### Elastic constant C44, elastic constant C33 and shear modulus across crystals of space group P-6m2

This section reports the elastic constant C44, elastic constant C33 and shear modulus of 10 crystals of space group P-6m2. The values were computed at the PET-OMat-S level using UPET 0.3.1.

```
crystal,C44 (GPa),C33 (GPa),shear modulus (GPa)
Ni4HgGe,8.5,284,20.22
VIr6Re,170.5,723,195.80
Na6SiS,7.2,41,4.15
Mn4AlInC2,81.4,263,85.07
HfW5N6,160.7,483,136.02
Ni2HgSn,47.7,199,45.21
GdYN2,82.3,245,43.53
CaMg4Sc,15.3,60,18.09
Zr2Hf2CN3,71.5,473,110.87
CdNi2Pb,32.0,155,40.41
```

The elastic constant C33 ranges from 41 GPa for Na6SiS to 723 GPa for VIr6Re. The table shows a tendency for the elastic constant C33 to grow as the shear modulus grows. The tendency does not hold for Ni2HgSn and Ni4HgGe: Ni2HgSn has the higher shear modulus, 45.21 GPa against 20.22 GPa, but a lower elastic constant C33, 199 GPa against 284 GPa.